### Results for point defects in crystals that contain nitrogen: change in volume per atom and density of states near the Fermi level

I calculated the change in volume per atom and density of states near the Fermi level of 11 point defects in crystals that contain nitrogen with optB88-vdW, using CP2K, and the values are collected below.

| crystal | crystal structure | defect | change in volume (%) | DOS within 0.4 eV of the Fermi level (states/eV per atom) |
|---|---|---|---|---|
| BSbN2 | P3m1 | C-doped, cell of 32 atoms | -0.105 | 0.13 |
| VCrWN3 | P3m1 | 8.33% C | 0.108 | 0.63 |
| TaVWN3 | P-6 | 25% Nb | 0.233 | 0.57 |
| Zr2HfN3 | Immm | 16.7% O | 0.278 | 0.35 |
| Al3Ga3PN5 | P3m1 | Zn-doped, cell of 36 atoms | 0.482 | 0.04 |
| HfTiCN | P4mm | 25% Zr | 0.738 | 0.27 |
| Zr5HfN6 | P-6m2 | 16.7% C | 1.336 | 0.27 |
| Zr2CN | R-3m | 25% B | 1.471 | 0.26 |
| TiN | rock salt | Lu-doped, cell of 32 atoms | 2.328 | 0.41 |
| Ca2N | R-3m | 25% C | 4.039 | 0.42 |
| Ti2NbCN2 | Imm2 | 25% P | 10.456 | 0.38 |

At the top of the range in density of states near the Fermi level is VCrWN3 with 8.33% C with 0.63 states/eV per atom, at the bottom Zn-doped Al3Ga3PN5 with 0.04 states/eV per atom. The change in volume per atom and the density of states near the Fermi level do not appear to be related in any clear way here.